## Computed electron affinity, band gap and ionisation energy across films that contain gallium

The table below lists the electron affinity, band gap and ionisation energy of 12 films that contain gallium, all calculated with LDA in CP2K. We relaxed the structures with PBEsol first and then ran the calculations on them.

```
crystal             crystal structure    film  electron affinity (eV)  band gap (eV)  ionisation energy (eV)
AlGa3As3P(11-20)                  R3m   4.0 Å                    3.84            1.6                    5.48
GaInSb2(11-20)                    R3m   6.7 Å                    4.74            0.0                    4.76
Ga2In3As2P3(11-20)                R3m   6.1 Å                    4.88            0.4                    5.27
GaInCu2O4(11-20)                P-3m1   4.7 Å                    4.78            0.3                    5.04
GaInN2(11-20)                    P3m1   5.0 Å                    5.06            0.6                    5.64
GaP(110)                  zinc blende   3.8 Å                    3.98            1.7                    5.72
AlGa2SbAs2(100)                Pmn2_1   4.1 Å                    3.85            1.4                    5.29
AlGa3As2P2(11-20)                 R3m   7.9 Å                    4.29            1.1                    5.34
AlGa2As3(11-20)                  P3m1   4.0 Å                    3.79            1.6                    5.41
Sc2GaInN4(110)                 P4/mmm   4.5 Å                    4.16            0.2                    4.34
GaAlAs2(010)                       Cm  10.1 Å                    4.45            0.7                    5.18
GaAlSb2(11-20)                    R3m   4.3 Å                    3.96            1.2                    5.14
```

The electron affinity ranges from 3.79 eV for AlGa2As3(11-20) up to 5.06 eV for GaInN2(11-20). There is a rough trend that the electron affinity is smaller where the band gap is larger. GaInN2(11-20) and GaInSb2(11-20) go the other way. Although the band gap of GaInN2(11-20) (0.6 eV) is larger than that of GaInSb2(11-20) (0.0 eV), the electron affinity of GaInN2(11-20) (5.06 eV) is larger than that of GaInSb2(11-20) (4.74 eV). Ga2In3As2P3(11-20) and Sc2GaInN4(110) are a further case. With a band gap of 0.4 eV against 0.2 eV, Ga2In3As2P3(11-20) has the larger band gap, and still its electron affinity is larger: 4.88 eV for Ga2In3As2P3(11-20), 4.16 eV for Sc2GaInN4(110). If we split the table, the 5 crystals that contain indium average 4.72 eV in electron affinity, and the remaining ones 4.02 eV.